Sheets that contain tellurium: band gap and effective electron mass

Given below: band gap and effective electron mass of 6 sheets that contain tellurium. All values were calculated with LDA, using GPAW 26.7.0. The crystal structures were relaxed beforehand with PBEsol.

```
crystal     band gap (eV)  electron mass (mₑ)
Mo4Te4SeS3          1.209                 0.8
Mo2Te2SeS           1.249                 0.8
Mo4Te4Se3S          1.356                 2.0
MoTeS               1.138                 0.7
GeSnSb4Te8          0.518                 0.1
MoTe2               1.154                 0.6
```

Band gap and effective electron mass mostly rise together: a larger band gap usually means a larger effective electron mass. This does not hold for MoTe2 and MoTeS. The band gap of MoTe2, 1.154 eV, exceeds the 1.138 eV of MoTeS, but the effective electron mass of MoTe2 is smaller: 0.6 mₑ against 0.7 mₑ. Of all entries, Mo4Te4Se3S has the largest band gap and GeSnSb4Te8 the smallest: 1.356 eV and 0.518 eV. Mean band gap: 1.271 eV for the 3 crystals that contain selenium, 0.937 eV for the rest.